# Calculated minimum optical phonon frequency, maximum zone-centre phonon frequency without LO shift and density of crystals that contain nickel

Below are the minimum optical phonon frequency, maximum zone-centre phonon frequency without LO shift and density of 19 crystals that contain nickel. They were calculated with PBE. The program was VASP 6.6.1.

```
crystal,structure,min. optical phonon at Γ (cm⁻¹),"max. phonon at Γ, no LO shift (cm⁻¹)",density (g/cm³)
NiIr11,P-6m2,24.4,243.48,21.0
NiPt,P4/mmm,171.0,229.83,15.7
CoNiW2,Pmmm,81.5,243.63,15.2
CoNiPtRu,Pmmm,122.6,237.06,13.2
NiRhRu2,P3m1,112.1,265.74,11.4
NiBi,NiAs type,90.1,202.97,11.2
NiPtSiGe,P4mm,79.0,288.16,10.4
Ni3Pd,Cu3Au type,159.4,257.37,9.7
HfNiSi,half-Heusler,235.9,297.48,9.1
CoNiAs2,P-3m1,117.2,284.78,7.9
LuY2Ni3Sb3,P3m1,75.8,205.78,7.8
AlNi2Sb,P4mm,103.8,310.86,7.4
In4Ni,Ccce,12.4,179.52,7.3
NiAs2,Pa-3,98.8,260.83,7.1
AlNi2As,Pmc2_1,107.8,339.45,6.7
Ni3S2,R32,181.4,341.65,5.9
Al2NiCu,P-6m2,110.5,335.90,5.5
TiAl2Ni,P3m1,95.2,328.32,4.5
LiAl2Ni,Heusler,210.8,473.35,3.9
```

Crystals with a higher maximum zone-centre phonon frequency without LO shift mostly have a lower density. NiRhRu2 and In4Ni form an exception. NiRhRu2 has the higher maximum zone-centre phonon frequency without LO shift of the two, with 265.74 cm⁻¹ against 179.52 cm⁻¹. Its density, however, is higher, with 11.4 g/cm³ against 7.3 g/cm³. Another counterexample involves NiIr11 and NiBi. Of the two, NiIr11 has the higher maximum zone-centre phonon frequency without LO shift: 243.48 cm⁻¹, while NiBi has 202.97 cm⁻¹. Still, NiIr11 has a density of 21.0 g/cm³, which is higher than the 11.2 g/cm³ of NiBi.